Crystals of space group Pm, formation energy and mean nearest-neighbour distance from calculation

Listed are 10 crystals of space group Pm with their formation energy and mean nearest-neighbour distance, as calculated with SevenNet-0 in SevenNet.

```
crystal,formation energy (eV/atom),mean nearest-neighbour distance (Å)
Ga2In2SbAs3,-0.2302,2.5704
GaInSbP,-0.1709,2.5256
Co6Pd3Ir,0.1080,2.5241
PdPtSiGe,-0.5576,2.4877
Ti3Co2NiSi2Ge,-0.7937,2.4236
CdZnS2,-0.7001,2.4193
NiPd2PtSi4,-0.5567,2.4023
AlGa2InPN3,-0.2708,2.0283
MgZn2CdO4,-1.6390,2.0094
ZrSi3O8,-2.7228,1.7021
```

Ga2In2SbAs3 has the largest mean nearest-neighbour distance in the table, at 2.5704 Å, and ZrSi3O8 the smallest, at 1.7021 Å. The formation energy broadly follows the mean nearest-neighbour distance: crystals whose mean nearest-neighbour distance is larger mostly have a higher formation energy. Ti3Co2NiSi2Ge departs from this: its mean nearest-neighbour distance is larger than that of AlGa2InPN3 (2.4236 Å against 2.0283 Å), yet its formation energy is lower (-0.7937 eV/atom against -0.2708 eV/atom).